**Calculated band gaps for crystals with the wurtzite structure**

The table lists 14 crystals with the wurtzite structure together with their band gaps, as calculated with PBE0@PBE in GPAW 26.7.0. All geometries come from an earlier relaxation with PBEsol. The mean atomic mass in the table follows from the formula alone, so no calculation was needed for it.

```
crystal  band gap (eV)  mean atomic mass (u)
BP                2.29                 20.89
AlN               6.18                 20.49
ZnS               4.22                 48.72
AlSb              2.25                 74.37
AlAs              3.06                 50.95
BeO              10.21                 12.51
BN                7.24                 12.41
LiBr              6.88                 43.42
GaP               2.83                 50.35
LiCl              8.09                 21.20
LiF              10.64                 12.97
MgTe              3.97                 75.95
AlP               3.33                 28.98
CdTe              2.21                120.00
```

As a rough rule here, the larger the band gap, the lower the mean atomic mass. A case that breaks the pattern is ZnS next to BP. Its band gap is larger, 4.22 eV compared with 2.29 eV, and still its mean atomic mass is higher, 48.72 u compared with 20.89 u. With a band gap of 2.29 eV for BP and 2.25 eV for AlSb, the two are close, yet the mean atomic mass is 20.89 u for BP and 74.37 u for AlSb. Splitting the table, we find a mean band gap of 8.54 eV for the 3 crystals that contain lithium and 4.34 eV for the others. For AlN 6.18 eV, AlP 3.33 eV, AlAs 3.06 eV, AlSb 2.25 eV, with one element swapped for the next one down the group, the band gap decreases step by step.